The table below gives volume per atom and band gap for 14 crystals of space group Pm that contain nitrogen. All values were obtained from r2SCAN calculations carried out in the unnamed code.

```
crystal,volume per atom (Å³),band gap (eV)
W3Mo5N8,10.03,0.0
Ga7BN8,10.55,2.7
Ta2VCN2,10.87,0.0
TiTaNbCN2,11.31,0.0
Ta2RuCN2,11.47,0.0
Ge2SiN4,11.65,3.4
Sc3Al5N8,11.77,3.8
Si2SnN4,12.05,2.6
ZrSi2N4,12.16,2.5
ZrHfCN,12.31,0.0
Ta3Al3N8,13.27,1.8
Ta7NbC2N2,13.62,0.0
MgGaInSnN4,13.64,0.9
YMgGaSnN4,14.24,1.2
```

For these crystals, knowing the volume per atom says little about the band gap. Although the volume per atom of ZrSi2N4 (12.16 Å³) is close to that of ZrHfCN (12.31 Å³), their band gaps differ clearly, at 2.5 eV and 0.0 eV.